Listed here are 7 elemental crystals with their elastic constant C11 and estimated Vickers hardness. The values come from calculations with PBE, run in VASP.

```
crystal	C11 (GPa)	estimated Vickers hardness (GPa)
Si (P6_3/mmc)	181.8	9.33
C (diamond)	1050.5	78.07
Si (R-3)	177.8	9.45
Ge (P4_32_12)	137.7	6.47
C (P6_3/mmc)	1184.4	79.07
Si (diamond)	153.2	9.47
Sn (P6_3/mmc)	67.5	3.21
```

Crystals with a higher estimated Vickers hardness tend to have a higher elastic constant C11 as well. Compared with Si (P6_3/mmc), Si (diamond) has a higher estimated Vickers hardness, 9.47 GPa against 9.33 GPa. Even so, its elastic constant C11 of 153.2 GPa is lower than that of Si (P6_3/mmc), 181.8 GPa. In this set the estimated Vickers hardness is highest for C (P6_3/mmc) (79.07 GPa) and lowest for Sn (3.21 GPa). Among the 3 crystals that contain silicon, the estimated Vickers hardness averages 9.42 GPa. The remaining crystals average 41.70 GPa.